Crystals of space group I-42m compared by elastic constant C13, volume per atom, elastic constant C33 and elastic constant C44

For 14 crystals of space group I-42m, the elastic constant C13, volume per atom, elastic constant C33 and elastic constant C44 were calculated with PET-OMAD-S using UPET, and the results are collected below.

| crystal | C13 (GPa) | volume per atom (Å³) | C33 (GPa) | C44 (GPa) |
|---|---|---|---|---|
| CaRu4Sn6 | 87 | 20.79 | 199.5 | 71.89 |
| Ga4SbAs2P | 46 | 23.27 | 95.7 | 51.79 |
| Al4As3P | 54 | 22.24 | 103.8 | 49.12 |
| Ga4SbAs3 | 43 | 24.06 | 93.0 | 48.40 |
| Al4SbAs2P | 50 | 23.60 | 97.7 | 47.74 |
| Zn2InAgSe4 | 49 | 24.71 | 76.5 | 29.27 |
| AlIn3Sb4 | 33 | 33.07 | 63.3 | 28.93 |
| ZnAg2SnS4 | 57 | 22.25 | 88.9 | 27.84 |
| Cu2HgPbTe4 | 41 | 30.42 | 58.7 | 18.13 |
| Mg2AlAuTe4 | 37 | 31.32 | 55.1 | 17.88 |
| Rb3VO8 | 18 | 15.72 | 45.4 | 11.50 |
| Cs3TaO8 | 17 | 18.45 | 38.7 | 8.03 |
| Cs2HgSnTe4 | 6 | 37.73 | 39.8 | 6.55 |
| Ga4GeSn3 | 39 | 21.52 | 93.2 | 3.27 |

A higher elastic constant C13 tends to come with a higher elastic constant C33 in this table. Zn2InAgSe4 and Ga4GeSn3 go against this: Zn2InAgSe4 has an elastic constant C13 of 49 GPa and Ga4GeSn3 one of 39 GPa, but the elastic constant C33 is 76.5 GPa for Zn2InAgSe4 and 93.2 GPa for Ga4GeSn3, so that of Zn2InAgSe4 is lower. Likewise, ZnAg2SnS4 does not follow the pattern relative to Ga4SbAs2P. Its elastic constant C13 is higher (57 GPa, compared with 46 GPa for Ga4SbAs2P), and yet its elastic constant C33 of 88.9 GPa is lower than the value of 95.7 GPa for Ga4SbAs2P. Of all the crystals listed, CaRu4Sn6 comes out with the highest elastic constant C33 (199.5 GPa), while Cs3TaO8 has the lowest (38.7 GPa).